Table of volume per atom, Fermi velocity and formation energy for crystals of two elements

We calculated the volume per atom, Fermi velocity and formation energy of 8 crystals of two elements with AM05, using SIESTA 5.4.2. The results are listed below.

```json
[
  {"crystal": "LaTe", "structure": "rock salt", "volume per atom (Å³)": 32.9, "mean Fermi velocity (×10⁵ m/s)": 6.82, "formation energy (eV/atom)": -1.5889},
  {"crystal": "Li3Ag", "structure": "Fm-3m", "volume per atom (Å³)": 16.3, "mean Fermi velocity (×10⁵ m/s)": 7.65, "formation energy (eV/atom)": -0.1178},
  {"crystal": "BiSb", "structure": "rock salt", "volume per atom (Å³)": 31.8, "mean Fermi velocity (×10⁵ m/s)": 6.91, "formation energy (eV/atom)": 0.0340},
  {"crystal": "WSi2", "structure": "P6/mmm", "volume per atom (Å³)": 13.7, "mean Fermi velocity (×10⁵ m/s)": 8.27, "formation energy (eV/atom)": 0.1856},
  {"crystal": "MnSe", "structure": "zinc blende", "volume per atom (Å³)": 25.2, "mean Fermi velocity (×10⁵ m/s)": 1.77, "formation energy (eV/atom)": -0.1037},
  {"crystal": "In2Au", "structure": "antifluorite", "volume per atom (Å³)": 23.4, "mean Fermi velocity (×10⁵ m/s)": 11.79, "formation energy (eV/atom)": -0.1879},
  {"crystal": "BiSb", "structure": "zinc blende", "volume per atom (Å³)": 44.8, "mean Fermi velocity (×10⁵ m/s)": 5.27, "formation energy (eV/atom)": 0.2832},
  {"crystal": "YBi", "structure": "rock salt", "volume per atom (Å³)": 30.5, "mean Fermi velocity (×10⁵ m/s)": 7.53, "formation energy (eV/atom)": -0.9481}
]
```

The Fermi velocity ranges from 1.77 ×10⁵ m/s for MnSe to 11.79 ×10⁵ m/s for In2Au. Crystals with a higher Fermi velocity mostly have a smaller volume per atom. LaTe and MnSe go against this tendency. LaTe has the higher Fermi velocity (6.82 ×10⁵ m/s against 1.77 ×10⁵ m/s), yet its volume per atom is larger: 32.9 Å³ against 25.2 Å³.